**Density of states near the Fermi level, formation energy and mean nearest-neighbour distance in crystals that contain niobium**

For 12 crystals that contain niobium, the density of states near the Fermi level, formation energy and mean nearest-neighbour distance were calculated with PBEsol using the unnamed code, and the results are collected in the following table.

| crystal | structure | DOS within 0.2 eV of the Fermi level (states/eV per atom) | formation energy (eV/atom) | mean nearest-neighbour distance (Å) |
|---|---|---|---|---|
| HfNb | Cm | 1.450 | 0.0606 | 2.826 |
| ZrNb2Re | P2/m | 0.966 | -0.0746 | 2.736 |
| NbMo | R-3m | 0.889 | 0.2684 | 2.711 |
| NbAl2 | P6_222 | 0.800 | -0.1177 | 2.715 |
| NbAlRhW | P4mm | 0.755 | -0.2609 | 2.673 |
| NbNiGe2 | P4/nmm | 0.648 | -0.4432 | 2.505 |
| Nb2Te3 | C2/m | 0.632 | -0.4703 | 2.772 |
| Hf2TaNbGe4 | Pmmm | 0.469 | -0.3545 | 2.660 |
| TiTa2NbN4 | I-4m2 | 0.443 | -1.3216 | 2.155 |
| NbW2Ge6 | C222 | 0.339 | -0.1233 | 2.628 |
| ZrNb3C4 | R-3m | 0.326 | -0.7207 | 2.242 |
| HfTa2Nb2C5 | Cm | 0.311 | -0.7430 | 2.222 |

In general, the formation energy is higher where the density of states near the Fermi level is higher, with some exceptions. A case that does not fit is that of NbNiGe2 and NbW2Ge6. The density of states near the Fermi level is 0.648 states/eV per atom for NbNiGe2 and 0.339 states/eV per atom for NbW2Ge6, and the formation energy is -0.4432 eV/atom and -0.1233 eV/atom, so the crystal with the higher density of states near the Fermi level here has the lower formation energy. The highest density of states near the Fermi level in the table belongs to HfNb (1.450 states/eV per atom), while HfTa2Nb2C5 has the lowest (0.311 states/eV per atom).